# Computed volume per atom and longitudinal speed of sound for a set of crystals that contain zinc

For 10 crystals that contain zinc, the volume per atom and longitudinal speed of sound were computed with PET-MAD-S 1.6 using UPET, and the results are collected in the following table.

```
crystal	structure	volume per atom (Å³)	longitudinal speed of sound (km/s)
Mg2Zn3Cd2HgTe8	Cm	32.2	3.4
ZnCd2HgTe2Se2	Pm	30.4	3.3
Zn3CdTe3S	Pmm2	27.5	3.8
Zn2Cd3TeSe4	Cm	27.4	3.7
Mg3ZnSe4	P-43m	25.4	4.6
Zn3Te2S	Cm	25.3	4.1
Zn3Al3Sb2AsSe3	Cm	25.1	4.5
Zn2CdHg2S5	Imm2	23.1	3.9
ZnGeSe2	R-3m	20.5	4.4
Zn2BeSeS2	Imm2	18.7	5.6
```

When the crystals are compared in pairs, the one with the higher longitudinal speed of sound usually has the smaller volume per atom. This does not hold for Mg3ZnSe4 compared with Zn2CdHg2S5. With a higher longitudinal speed of sound, 4.6 km/s versus 3.9 km/s, Mg3ZnSe4 nonetheless has a larger volume per atom, 25.4 Å³ versus 23.1 Å³.